## Density of states near the Fermi level, distance to the site's neighbours, substitution energy and change in volume per atom of point defects in crystals that contain silicon

Here you find 18 point defects in crystals that contain silicon, each with its density of states near the Fermi level, distance to the site's neighbours, substitution energy and change in volume per atom. These numbers come from PBEsol calculations run in the unnamed plane-wave code.

| crystal | crystal structure | defect | DOS within 0.4 eV of the Fermi level (states/eV per atom) | mean distance to neighbours (Å) | substitution energy (eV) | change in volume (%) |
|---|---|---|---|---|---|---|
| LaFeSi | P4/nmm | Zn-doped, cell of 24 atoms | 0.781 | 2.447 | 0.72 | 0.7 |
| Y5Si3 | P6_3/mcm | Hf-doped, cell of 32 atoms | 0.716 | 2.936 | 0.33 | -1.6 |
| Ti5Si3 | P6_3/mcm | Nb-doped, cell of 48 atoms | 0.689 | 2.613 | 0.26 | 0.4 |
| Mo5Si3 | I4/mcm | Al-doped, cell of 48 atoms | 0.635 | 2.583 | 0.77 | 0.4 |
| Ti8Si7Ge | Pmmm | Ga-doped, cell of 32 atoms | 0.594 | 2.738 | 0.23 | 0.2 |
| Ta2Si | I4/mcm | Pt-doped, cell of 24 atoms | 0.592 | 2.639 | 0.50 | 1.3 |
| TiNb2MoSi8 | C222 | Ge-doped, cell of 24 atoms | 0.383 | 2.837 | 0.46 | 0.7 |
| BaPdSiGe2 | I4mm | Sn-doped, cell of 25 atoms | 0.343 | 2.702 | 0.11 | 1.7 |
| LaIrSi3 | I4mm | Pt-doped, cell of 25 atoms | 0.329 | 2.418 | -0.04 | 0.2 |
| Co2NiIrSi4 | Pm | Cu-doped, cell of 32 atoms | 0.324 | 2.407 | 1.18 | 1.2 |
| NiIr2RuSi8 | Cmmm | Ga-doped, cell of 24 atoms | 0.289 | 2.581 | 2.30 | 1.3 |
| ZrTi3Si8 | Amm2 | Al-doped, cell of 36 atoms | 0.276 | 2.677 | 0.41 | 0.4 |
| Pd2Pt2Si3Ge | Pm | Al-doped, cell of 32 atoms | 0.255 | 2.625 | -0.97 | -0.4 |
| NbSiAs | P4/nmm | Pb-doped, cell of 24 atoms | 0.250 | 2.911 | 1.92 | 2.3 |
| PdPt3Si4 | Pm | Ge-doped, cell of 32 atoms | 0.247 | 2.643 | 0.45 | 0.6 |
| W5Si6Ge4 | Cm | Zn-doped, cell of 30 atoms | 0.230 | 2.651 | 0.40 | -0.1 |
| Si3Ge2SnC2 | P3m1 | Ga-doped, cell of 32 atoms | 0.128 | 2.066 | -0.95 | -2.1 |
| Si4Ge3SnC2 | Cm | Sb-doped, cell of 30 atoms | 0.102 | 2.550 | 0.84 | 1.7 |

On the whole, a higher substitution energy tends to come with a larger change in volume per atom. An exception: Al-doped Mo5Si3 has a substitution energy of 0.77 eV and Sn-doped BaPdSiGe2 one of 0.11 eV, so the substitution energy of Al-doped Mo5Si3 is higher. Even so, the change in volume per atom of Al-doped Mo5Si3 (0.4 %) is smaller than that of Sn-doped BaPdSiGe2 (1.7 %). Of all crystals here, Ga-doped Si3Ge2SnC2 comes out with the smallest change in volume per atom, -2.1 %. At the other end is Pb-doped NbSiAs, with 2.3 %.

We treat neutral defects only, with energies for atoms exchanged with the pure elements.